Lattice parameter a, density and Fermi velocity for a set of crystals with the Heusler structure

The lattice parameter a, density and Fermi velocity were calculated for 14 crystals with the Heusler structure. The method is MS2. The program is VASP.

| crystal | a (Å) | density (g/cm³) | mean Fermi velocity (×10⁵ m/s) |
|---|---|---|---|
| Ta2RuRe | 6.308 | 17.2 | 4.71 |
| ScPt2Sn | 6.533 | 13.2 | 6.68 |
| ScInPt2 | 6.519 | 13.2 | 7.80 |
| Ni2RuPb | 6.041 | 12.8 | 2.02 |
| LiRuPb2 | 6.698 | 11.5 | 5.20 |
| ZrCu2Hg | 6.304 | 11.1 | 5.82 |
| LiIn2Ir | 6.435 | 10.7 | 9.07 |
| NiAg2Sn | 6.379 | 10.1 | 6.85 |
| ZrCdCu2 | 6.312 | 8.7 | 5.72 |
| LiGa2Ru | 5.969 | 7.7 | 7.16 |
| ZrAlCu2 | 6.176 | 6.9 | 7.31 |
| Li2MgPb | 6.765 | 5.3 | 8.68 |
| Li2MgSn | 6.627 | 3.6 | 8.18 |
| Li2MgCd | 6.619 | 3.5 | 9.92 |

The density is highest for Ta2RuRe (17.2 g/cm³) and lowest for Li2MgCd (3.5 g/cm³). Crystals with a higher density mostly have a lower Fermi velocity.

Compare ScInPt2 and ZrCdCu2. ScInPt2 has a higher density, 13.2 g/cm³ against 8.7 g/cm³. Yet its Fermi velocity is higher, 7.80 ×10⁵ m/s against 5.72 ×10⁵ m/s. The mean density is 4.1 g/cm³ for the crystals that contain magnesium. There are 3 of them. The mean for all other crystals is 11.2 g/cm³.